Crystals of two elements: Fermi velocity and density of states at the Fermi level

Calculations with WC, performed in FLEUR, provide the Fermi velocity and density of states at the Fermi level of 7 crystals of two elements, which are shown in the table. Structural relaxation was done separately, with PBEsol, before the properties were calculated. The mean atomic mass is derived from the composition given by the formula, not from any calculation.

| crystal | structure | mean Fermi velocity (×10⁵ m/s) | DOS at the Fermi level (states/eV per atom) | mean atomic mass (u) |
|---|---|---|---|---|
| HfN | NiAs type | 4.90 | 0.3 | 96 |
| Al3Sn | C2/m | 11.16 | 0.4 | 50 |
| TiCu | P4/nmm | 3.91 | 0.6 | 56 |
| Ti3Sn | Cu3Au type | 2.04 | 1.2 | 66 |
| MgSc | CsCl type | 3.09 | 1.3 | 35 |
| MnCo2 | CdI2 type | 2.93 | 1.5 | 58 |
| Ti3Ag | Cu3Au type | 1.54 | 2.2 | 63 |

In general, the Fermi velocity is lower where the density of states at the Fermi level is higher, with some exceptions. The comparison of Al3Sn with HfN runs against this pattern. Although Al3Sn has a higher density of states at the Fermi level (0.4 states/eV per atom versus 0.3 states/eV per atom), its Fermi velocity of 11.16 ×10⁵ m/s is higher than that of HfN (4.90 ×10⁵ m/s). The values of density of states at the Fermi level span the interval between HfN, at 0.3 states/eV per atom, and Ti3Ag, at 2.2 states/eV per atom.